This table gives calculated mean nearest-neighbour distance and work function for 8 films with (111) faces. The calculations used PBEsol and were run in VASP 6.6.1.

```
crystal	crystal structure	film	mean nearest-neighbour distance (Å)	work function (eV)
LiAu3(111)	Cu3Au type	9.2 Å	2.80	4.71
GdPd3(111)	Cu3Au type	9.4 Å	2.82	4.07
Cd3Ni(111)	Cu3Au type	9.5 Å	2.74	4.40
CaCd3(111)	Cu3Au type	7.9 Å	3.11	3.40
FePt3(111)	Cu3Au type	8.9 Å	2.65	5.45
TiPt3(111)	–	9 Å, Pt at the surface	2.63	5.36
Li2Mg15Cd3(111)	–	13 Å, Li at the surface	3.10	3.83
Al3Ir(111)	Cu3Au type	13.3 Å	2.65	4.45
```

Of the crystals listed, FePt3(111) has the largest work function, at 5.45 eV, and CaCd3(111) has the smallest, at 3.40 eV. As a rule, though with some exceptions, the work function is smaller for crystals whose mean nearest-neighbour distance is larger. Compared with Cd3Ni(111), LiAu3(111) has a larger mean nearest-neighbour distance (2.80 Å versus 2.74 Å) but a larger work function (4.71 eV versus 4.40 eV), contrary to the general pattern. A mean work function of 3.88 eV is found for the 3 crystals that contain cadmium, against 4.81 eV for all others in the table.